The table lists the density, mean nearest-neighbour distance, density of states near the Fermi level and formation energy of 9 crystals of four elements, calculated with PBEsol in the unnamed code.

```
crystal,density (g/cm³),mean nearest-neighbour distance (Å),DOS within 0.2 eV of the Fermi level (states/eV per atom),formation energy (eV/atom)
TaAlAgRu (I-4m2),11.188,2.69,0.93,0.01
InCo4Sn2Sb (I4/mmm),8.853,2.52,0.83,0.35
ZrNbMo2N4 (P4/mmm),8.539,2.16,0.63,-0.88
ZrHfTi2N4 (Pmmm),8.262,2.19,0.40,-1.86
HgGeTeS (P4/mmm),7.600,2.83,0.26,-0.04
Cu2AgAsSe4 (I-42m),5.847,2.40,0.20,-0.09
ZrHf2C2N (P3m1),11.091,2.28,0.17,-1.34
Cd2Pb2Sb3P (C2),6.479,2.66,0.11,0.13
InAu2BS4 (I-4),6.952,2.14,0.05,-0.23
```

The density tends to be higher where the density of states near the Fermi level is higher. ZrHfTi2N4 runs against this: its density of states near the Fermi level is higher than that of ZrHf2C2N (0.40 states/eV per atom against 0.17 states/eV per atom), but its density is lower (8.262 g/cm³ against 11.091 g/cm³). Likewise, Cu2AgAsSe4 has a higher density of states near the Fermi level than InAu2BS4 (0.20 states/eV per atom against 0.05 states/eV per atom), while its density is lower: 5.847 g/cm³ against 6.952 g/cm³. TaAlAgRu has the highest density in the table (11.188 g/cm³), and Cu2AgAsSe4 has the lowest (5.847 g/cm³).